### Calculated maximum gap near the Fermi level and maximum atomic spin moment of point defects in crystals that contain aluminium

The maximum gap near the Fermi level and maximum atomic spin moment listed here for 15 point defects in crystals that contain aluminium are calculated values (PBE, Quantum ESPRESSO 7.5). Structures were relaxed beforehand with PBEsol.

```
crystal     crystal structure                                                                      defect  max. gap near the Fermi level (eV)  max. spin moment of an atom (μB)
ScAlO3                    R3c                                                Sc vacancy, cell of 39 atoms                               4.359                              0.39
LaAlO3                   R-3c                                                  Cd-doped, cell of 40 atoms                               4.121                              0.12
Al2O3                    R-3c                                                  Pb-doped, cell of 40 atoms                               2.985                              0.14
ScAlGa2O6                  R3                                                                     16.7% N                               2.686                              0.56
AlN               zinc blende                                                   C-doped, cell of 54 atoms                               2.516                              0.33
AlGaO3                    R-3                                                                     16.7% N                               2.486                              0.56
GaAlN2                 Pmc2_1                                                  Hg-doped, cell of 32 atoms                               2.260                              0.18
ScAl2InN4                 I-4                               25% Cd, −1% biaxial strain in the (001) plane                               1.691                              0.16
Al2GaInN4                  Pm                                                  Hg-doped, cell of 32 atoms                               1.622                              0.16
Al3InN4                 P-43m                                                In vacancy, cell of 31 atoms                               1.527                              0.47
Mg3Al2O6                  R3m                                                                     16.7% N                               1.493                              0.72
Al3BN4                  P-42m  Li interstitial, +2.4% biaxial strain in the (001) plane, cell of 33 atoms                               1.476                              0.09
ScAl3In2N6               P31m                                                In vacancy, cell of 35 atoms                               1.372                              0.50
InAlN2                  I-42d                                                  Hg-doped, cell of 40 atoms                               0.662                              0.12
YAlN2                    P3m1                                                                     5.56% C                               0.202                              0.42
```

No pattern connecting maximum atomic spin moment and maximum gap near the Fermi level emerges from this table. No crystal in the table exceeds Mg3Al2O6 with 16.7% N in maximum atomic spin moment (0.72 μB), and none falls below the Li interstitial in Al3BN4 (0.09 μB).